The table below lists the bulk modulus, volume per atom and density of 14 crystals of three elements, all calculated with SevenNet-l3i5 in SevenNet 0.13.0.

| crystal | structure | bulk modulus (GPa) | volume per atom (Å³) | density (g/cm³) |
|---|---|---|---|---|
| Cu9Ag3Sn4 | Pm | 98.46 | 15.7 | 9.0 |
| Ru3OsB8 | Amm2 | 257.58 | 9.2 | 8.8 |
| Fe2CoNi | P2/m | 223.46 | 11.3 | 8.4 |
| LiTaO3 | R3c | 120.28 | 10.9 | 7.2 |
| MgHgO2 | P3m1 | 94.12 | 15.3 | 7.0 |
| In8SbN7 | Cm | 102.02 | 18.1 | 6.5 |
| NbCuO3 | R-3c | 199.99 | 11.4 | 5.9 |
| Ti3InO6 | R3 | 117.49 | 11.6 | 5.1 |
| Ti3Si4Ge2 | C222 | 139.08 | 14.8 | 5.0 |
| Ca3AuN | Pm-3m | 53.40 | 22.7 | 4.8 |
| LiAlTe2 | R-3m | 36.38 | 24.9 | 4.8 |
| ScGaO3 | P6_3cm | 175.96 | 11.2 | 4.8 |
| FeAsO3 | R3m | 68.52 | 13.5 | 4.4 |
| LaYAl6 | P-6m2 | 68.39 | 21.0 | 3.8 |

- The bulk modulus ranges from 36.38 GPa for LiAlTe2 up to 257.58 GPa for Ru3OsB8.
- On the whole, the bulk modulus goes down as the volume per atom goes up. Expect some exceptions.
- An exception to watch for is In8SbN7. Its volume per atom of 18.1 Å³ is above the 13.5 Å³ of FeAsO3, and still its bulk modulus (102.02 GPa) is higher than that of FeAsO3 (68.52 GPa).